Below are calculated values of the maximum zone-centre phonon frequency without LO shift and mean nearest-neighbour distance for 15 crystals that contain nitrogen. The method throughout was PBE+rVV10L, run in VASP 6.6.1. Mean atomic masses are worked out from the formulae alone and are not part of the computed results.

<table>
<tr><th>crystal</th><th>structure</th><th>mean atomic mass (u)</th><th>max. phonon at Γ, no LO shift (cm⁻¹)</th><th>mean nearest-neighbour distance (Å)</th></tr>
<tr><td>Zn2NCl</td><td>P3m1</td><td>45.1</td><td>579.07</td><td>2.063</td></tr>
<tr><td>AlBAsN</td><td>R3m</td><td>31.7</td><td>846.03</td><td>1.800</td></tr>
<tr><td>GaAlN2</td><td>P3m1</td><td>31.2</td><td>689.59</td><td>1.918</td></tr>
<tr><td>InAlN2</td><td>P3m1</td><td>42.5</td><td>697.59</td><td>1.963</td></tr>
<tr><td>ScAlN2</td><td>P3m1</td><td>25.0</td><td>658.72</td><td>1.949</td></tr>
<tr><td>Zn2BrN</td><td>P3m1</td><td>56.2</td><td>576.19</td><td>2.100</td></tr>
<tr><td>HfN</td><td>rock salt</td><td>96.2</td><td>495.43</td><td>2.263</td></tr>
<tr><td>Mn3RhN</td><td>Pm-3m</td><td>56.3</td><td>593.60</td><td>2.027</td></tr>
<tr><td>InN</td><td>rock salt</td><td>64.4</td><td>264.87</td><td>2.346</td></tr>
<tr><td>NbN</td><td>rock salt</td><td>53.5</td><td>390.60</td><td>2.205</td></tr>
<tr><td>AlBN2</td><td>P3m1</td><td>16.5</td><td>1005.71</td><td>1.647</td></tr>
<tr><td>Zn2IN</td><td>P3m1</td><td>67.9</td><td>573.89</td><td>2.158</td></tr>
<tr><td>TiN</td><td>rock salt</td><td>30.9</td><td>517.35</td><td>2.120</td></tr>
<tr><td>KMgScN2</td><td>P-4m2</td><td>27.3</td><td>494.39</td><td>2.310</td></tr>
<tr><td>ZrN</td><td>rock salt</td><td>52.6</td><td>485.99</td><td>2.293</td></tr>
</table>

Where the maximum zone-centre phonon frequency without LO shift is higher, the mean nearest-neighbour distance is mostly smaller, though not in every case. KMgScN2 goes against this: its maximum zone-centre phonon frequency without LO shift is higher than that of NbN (494.39 cm⁻¹ against 390.60 cm⁻¹), yet its mean nearest-neighbour distance is larger (2.310 Å against 2.205 Å). The highest maximum zone-centre phonon frequency without LO shift in the table belongs to AlBN2 (1005.71 cm⁻¹), and the lowest to InN (264.87 cm⁻¹). Taking only the 5 crystals that contain aluminium gives a mean maximum zone-centre phonon frequency without LO shift of 779.53 cm⁻¹. The rest of the table gives 497.14 cm⁻¹.